### Computed band gaps for crystals that contain sodium

For 11 crystals that contain sodium, the band gaps were calculated with r2SCAN, using GPAW 26.7.0, and are collected in the table. All structures had previously been relaxed using PBE. The mean atomic mass is derived from the chemical formula rather than from the calculations.

```
crystal     structure  mean atomic mass (u)  band gap (eV)
NaScF4           R-3m                 23.99           6.75
NaLiSc2F8        P2/m                 22.65           6.61
Na2ClF         P4/mmm                 25.11           5.92
Cs2NaYCl6       Fm-3m                 59.04           5.64
Na2WO4         spinel                 41.97           5.44
Na3LiBrCl3       Ima2                 32.77           4.89
NaBr        rock salt                 51.45           4.87
Na2YTe2F         Cmmm                 68.18           1.26
NaHf2CuSe5       Cmcm                 93.15           0.83
Na2ScTe2F        Cmmm                 60.86           0.51
Na2NiAs2         Cmcm                 50.90           0.00
```

The largest band gap in the table is found for NaScF4 (6.75 eV), the smallest for Na2NiAs2 (0.00 eV). In general, the band gap is smaller where the mean atomic mass is higher. Not all crystals follow this pattern. For Na2YTe2F, the mean atomic mass is 68.18 u and thus higher than the 50.90 u of Na2NiAs2, while the band gap of Na2YTe2F (1.26 eV) is larger than that of Na2NiAs2 (0.00 eV). The crystals NaBr and Na2NiAs2 have nearly the same mean atomic mass (51.45 u and 50.90 u) but clearly different values of band gap (4.87 eV and 0.00 eV).

Calculations of this kind leave open whether all of these crystals can be made, and some of them exist only on paper.